Elastic constant C44, elastic constant C12, lattice parameter a and Young's modulus for a set of crystals with the rock-salt structure

Here are 11 crystals with the rock-salt structure with their elastic constant C44, elastic constant C12, lattice parameter a and Young's modulus, all calculated with optB88-vdW in SIESTA.

```
crystal	C44 (GPa)	C12 (GPa)	a (Å)	Young's modulus (GPa)
NaBr	9.91	9.57	5.977	33
LaS	22.42	23.36	5.907	104
YS	23.13	22.73	5.533	119
ScBi	23.36	22.44	6.017	87
ScSb	26.56	24.42	5.881	98
ScS	36.02	29.71	5.222	146
ScP	51.81	38.33	5.309	166
ZnO	104.17	154.01	4.310	241
ZrN	112.31	103.01	4.607	362
HfN	112.89	110.41	4.546	389
TiN	166.89	132.02	4.255	469
```

The lattice parameter a is largest for ScBi, at 6.017 Å, and smallest for TiN, at 4.255 Å. On the whole, the Young's modulus falls as the lattice parameter a rises: where the lattice parameter a is larger, the Young's modulus tends to be lower. Compare LaS with ScSb. The lattice parameter a is 5.907 Å for LaS and 5.881 Å for ScSb. The Young's modulus is 104 GPa and 98 GPa. So LaS has the larger lattice parameter a and yet the higher Young's modulus. Nearly the same lattice parameter a, 4.310 Å for ZnO and 4.255 Å for TiN, comes here with clearly different values of Young's modulus: 241 GPa and 469 GPa.